Calculated surface energy, band gap and ionisation energy of films with (11-20) faces that contain sulfur

We used the unnamed code with r2SCAN+rVV10 to calculate the surface energy, band gap and ionisation energy of 6 films with (11-20) faces that contain sulfur. The table shows the values.

```
crystal           crystal structure    film  surface energy (J/m²)  band gap (eV)  ionisation energy (eV)
ZnS(11-20)                 wurtzite   5.8 Å                  0.667           3.27                    6.47
MgCdS2(11-20)                  P3m1   6.1 Å                  0.658           3.02                    6.44
CdS(11-20)                 wurtzite  10.3 Å                  0.546           2.15                    6.34
SnPbSeS(11-20)                  R3m   6.4 Å                  0.542           0.41                    4.35
CdPbSeS(11-20)                  R3m   8.3 Å                  0.411           2.00                    5.46
Zn4TeSe2S(11-20)               P3m1  10.0 Å                  0.409           2.15                    5.62
```

Crystals with a higher ionisation energy mostly have a higher surface energy as well. An exception is Zn4TeSe2S(11-20). Its ionisation energy is higher than that of SnPbSeS(11-20) (5.62 eV against 4.35 eV), but its surface energy is lower: 0.409 J/m² against 0.542 J/m². The mean surface energy is 0.454 J/m² over the 3 crystals that contain selenium and 0.624 J/m² over the remaining ones.